For 10 crystals of space group R3m, we calculated the band gaps with PBEsol+SOC in GPAW, and the results are collected below. Before these calculations, all structures had been relaxed using PBEsol. The column for mean atomic mass is derived from the formula alone and is not a calculated result.

| crystal | mean atomic mass (u) | band gap (eV) |
|---|---|---|
| SnTe | 123.2 | 0.201 |
| GeTe | 100.1 | 0.294 |
| BaTiNi2Sb2 | 91.0 | 0.000 |
| Li3NbTe3S | 66.1 | 1.324 |
| GeS | 52.3 | 0.200 |
| Si3GeSn2N8 | 36.2 | 1.463 |
| KNbO3 | 36.0 | 2.091 |
| ZrSiC2 | 35.8 | 0.903 |
| NaNbO3 | 32.8 | 2.204 |
| LiNbO3 | 29.6 | 2.639 |

Crystals with a larger band gap mostly show a lower mean atomic mass, with some exceptions. One exception is SnTe against BaTiNi2Sb2: SnTe has the larger band gap (0.201 eV against 0.000 eV), yet its mean atomic mass is higher, at 123.2 u compared with 91.0 u. The band gap ranges from 0.000 eV for BaTiNi2Sb2 up to 2.639 eV for LiNbO3.